For 7 crystals that contain cadmium, the effective hole mass and Grüneisen parameter given below were computed with VASP at the PBEsol level.

\begin{tabular}{lrrr}
\hline
crystal & structure & hole mass (mₑ) & Grüneisen parameter at 300 K \\
\hline
Ca2MgCd3Sb4 & Cm & 0.155 & 1.331 \\
Zn2CdTeSe2 & P3m1 & 0.172 & 0.696 \\
CdSiAs2 & I-42d & 0.103 & 0.598 \\
CaMgCdSb2 & P3m1 & 0.167 & 1.313 \\
Li4Zn3CdAs4 & P-43m & 0.103 & 1.343 \\
Cd2TeS & Cm & 0.197 & 0.385 \\
ZnCd2HgS4 & P-4m2 & 0.223 & 0.498 \\
\hline
\end{tabular}

The data indicate an inverse tendency: where the effective hole mass is larger, the Grüneisen parameter is mostly smaller. One departure from the trend concerns CaMgCdSb2 and CdSiAs2: the effective hole mass of CaMgCdSb2 is larger (0.167 mₑ versus 0.103 mₑ), yet its Grüneisen parameter (1.313) is larger than that of CdSiAs2 (0.598). Among the crystals considered, Li4Zn3CdAs4 has the largest Grüneisen parameter (1.343), while Cd2TeS has the smallest (0.385).